Computed ionisation energy and electron affinity for films that contain nitrogen

The table lists the ionisation energy and electron affinity of 12 films that contain nitrogen, calculated with LDA in VASP. Before these calculations, we relax all crystal structures with r2SCAN.

```
crystal           crystal structure    film  ionisation energy (eV)  electron affinity (eV)
MgSiN2(11-20)                  R-3m   4.2 Å                     4.3                    3.75
Sc2AlN3(001)                 I4/mmm  13.1 Å                     3.4                    3.34
Ca2AuN(110)                    Cmcm  10.3 Å                     2.8                    2.77
YScInN3(010)                   Imm2   7.0 Å                     4.2                    3.09
Al2In2P3N(11-20)               P3m1   9.6 Å                     5.5                    4.71
Sc4InN5(010)                   Immm   9.0 Å                     4.2                    3.57
ScIn2N3(100)                 Cmc2_1  16.0 Å                     5.8                    4.62
B2PN(11-20)                     R3m   8.7 Å                     5.1                    4.88
CaPdBN(100)                  P4/nmm   9.3 Å                     3.5                    3.43
SrZn2N2(11-20)                P-3m1   3.6 Å                     3.5                    3.01
Sc3InN4(100)                 I4/mmm  11.3 Å                     4.3                    3.17
Hf2N2O(001)                    C2/c   4.8 Å                     2.9                    2.53
```

The electron affinity ranges from 2.53 eV for Hf2N2O(001) to 4.88 eV for B2PN(11-20). A larger electron affinity tends to go with a higher ionisation energy in this table. Counter to this tendency, the ionisation energy of Sc2AlN3(001) (3.4 eV) is lower than that of YScInN3(010) (4.2 eV), even though the electron affinity of Sc2AlN3(001) is larger (3.34 eV vs 3.09 eV).